### Values of change in volume per atom and distance to the site's neighbours for indium-doped crystals

Here we look at 14 indium-doped crystals. For each one the table gives change in volume per atom and distance to the site's neighbours, calculated with rev-vdW-DF2 using VASP.

| crystal | crystal structure | defect | change in volume (%) | mean distance to neighbours (Å) |
|---|---|---|---|---|
| WMoS4 | P-6m2 | In-doped, cell of 24 atoms | 3.2 | 2.55 |
| HfTiS4 | P3m1 | In-doped, cell of 24 atoms | 1.7 | 2.61 |
| ZrTiSeS3 | P3m1 | In-doped, cell of 24 atoms | -0.1 | 2.61 |
| TaMoSe4 | P-6m2 | In-doped, cell of 24 atoms | 3.3 | 2.72 |
| WTeSe | P-6m2 | In-doped, cell of 24 atoms | 3.6 | 2.73 |
| WMo3Te4S4 | Pm | In-doped, cell of 24 atoms | 3.8 | 2.75 |
| WMo3Se8 | P-6m2 | In-doped, cell of 36 atoms | 2.0 | 2.75 |
| SnSe2 | CdI2 type | In-doped, −1% biaxial strain in the (0001) plane, cell of 27 atoms | -0.3 | 2.76 |
| GeSb2Te2Se2 | R3m | In-doped, cell of 28 atoms | 0.7 | 2.81 |
| Mo4Te3Se4S | P3m1 | In-doped, cell of 36 atoms | 1.8 | 2.86 |
| TaWTe3Se | P3m1 | In-doped, cell of 24 atoms | 3.6 | 2.86 |
| WTe2 | P6_3/mmc | In-doped, cell of 24 atoms | 4.1 | 2.96 |
| WMo3Te8 | P-6m2 | In-doped, cell of 36 atoms | 1.9 | 2.97 |
| ScGe2SbTe5 | P3m1 | In-doped, cell of 36 atoms | 0.8 | 3.09 |

We find no clear trend connecting change in volume per atom and distance to the site's neighbours for these crystals. For the distance to the site's neighbours, the two ends of the range are In-doped ScGe2SbTe5 and In-doped WMoS4. In-doped ScGe2SbTe5 sits at the top with 3.09 Å, and In-doped WMoS4 sits at the bottom with 2.55 Å.